**Calculated Fermi velocity and density of states near the Fermi level for crystals of three elements**

Values of Fermi velocity and density of states near the Fermi level were calculated for 8 crystals of three elements using vdW-DF-C09 in SIESTA 5.4.2 and are tabulated here. The crystal structures were relaxed with PBE before these calculations. Unlike the other columns, the mean atomic mass follows from the formula alone.

| crystal | structure | mean atomic mass (u) | mean Fermi velocity (×10⁵ m/s) | DOS within 0.2 eV of the Fermi level (states/eV per atom) |
|---|---|---|---|---|
| FeCo2Ni | P4/mmm | 58.10 | 3.21 | 0.963 |
| TaNbC2 | P-6m2 | 74.47 | 3.49 | 0.840 |
| CoNiAs2 | P-3m1 | 66.87 | 4.31 | 0.704 |
| ZrMoN2 | P4/mmm | 53.80 | 5.01 | 0.663 |
| TiSiGe | Imm2 | 49.53 | 5.75 | 0.518 |
| LuInAu2 | Heusler | 170.93 | 9.00 | 0.417 |
| ZrTiN2 | P4/mmm | 41.78 | 7.34 | 0.417 |
| ZrHfN2 | P4/mmm | 74.43 | 10.29 | 0.308 |

Of the crystals in the table, FeCo2Ni has the highest density of states near the Fermi level, at 0.963 states/eV per atom, and ZrHfN2 has the lowest density of states near the Fermi level, at 0.308 states/eV per atom. In general, a higher density of states near the Fermi level goes with a lower Fermi velocity in this table. Splitting the table, the 3 crystals that contain zirconium give a mean density of states near the Fermi level of 0.463 states/eV per atom and the others a mean of 0.688 states/eV per atom.